# Bulk modulus, mean nearest-neighbour distance, shear modulus and density for crystals that contain indium

Calculated values (PET-OMAD-S, UPET 0.3.1) of the bulk modulus, mean nearest-neighbour distance, shear modulus and density are tabulated for 11 crystals that contain indium.

```
crystal,bulk modulus (GPa),mean nearest-neighbour distance (Å),shear modulus (GPa),density (g/cm³)
AlGa2In2P5 (I-4m2),73,2.4199,36.8,4.12
Al3InN4 (Pm),177,1.9156,93.2,4.50
AlInSbAs (Pmm2),52,2.5814,24.9,4.94
In6SbAsP4 (C222),57,2.5843,26.2,5.13
AlGaIn6Sb4As4 (Pm),48,2.6315,22.6,5.46
In4B2As5P (P1),71,2.2362,36.7,5.57
Sc4GaInN6 (Cm),197,2.1909,117.1,5.58
In6SbAs5 (Cm),51,2.6494,24.4,5.61
In3AsN2 (I-4m2),95,2.2640,29.3,6.47
ScGaInN3 (P2_1/m),196,2.1800,101.1,6.79
InAuBi (half-Heusler),69,2.9350,2.5,11.11
```

Bulk modulus: maximum for Sc4GaInN6 (197 GPa), minimum for AlGaIn6Sb4As4 (48 GPa). The shear modulus and the bulk modulus tend to increase together. AlInSbAs and InAuBi run against this. AlInSbAs has the higher shear modulus (24.9 GPa against 2.5 GPa), but its bulk modulus, 52 GPa, is lower than the 69 GPa of InAuBi. Mean bulk modulus: 166 GPa for the 4 crystals that contain nitrogen, 60 GPa for all others.